# Calculated mean nearest-neighbour distance, net spin moment per atom and density across crystals of space group Pnma

The unnamed code was used to compute the mean nearest-neighbour distance, net spin moment per atom and density of 10 crystals of space group Pnma with PBEsol. The table collects the results. One column needs no calculation. The mean atomic mass comes straight from the formula.

```
crystal    mean nearest-neighbour distance (Å)  mean atomic mass (u)  net moment per atom (μB)  density (g/cm³)
Cr2GeO4F2                                 1.84                  31.0                     0.667              4.7
Co3B                                      2.01                  46.9                     0.849              8.6
BaFe2Se3                                  2.51                  81.0                     0.933              5.9
V2GeO4F2                                  1.85                  30.7                     0.444              4.6
Co2Si                                     2.28                  48.7                     0.143              7.9
MnCoP                                     2.23                  48.3                     0.959              7.4
CaRuO3                                    2.04                  37.8                     0.234              5.7
MnPd2                                     2.65                  89.3                     0.000             10.4
MnInO3                                    2.01                  43.6                     0.797              6.8
NaMnPO4                                   1.74                  24.7                     0.714              3.5
```

In most cases, the crystal with the higher density also has the higher mean atomic mass. Not every crystal fits. Co3B has a higher density than BaFe2Se3, 8.6 g/cm³ against 5.9 g/cm³. Yet its mean atomic mass is lower, 46.9 u against 81.0 u. The atoms of BaFe2Se3 are heavier than those of Co3B. Yet BaFe2Se3 is the less dense of the two. The reason is space. Each atom of BaFe2Se3 takes up 22.7 Å³, against 9.0 Å³ in Co3B. The 5 crystals that contain oxygen have a mean density of 5.1 g/cm³. The others average 8.0 g/cm³. At the top for density stands MnPd2, with 10.4 g/cm³. At the bottom stands NaMnPO4, with 3.5 g/cm³.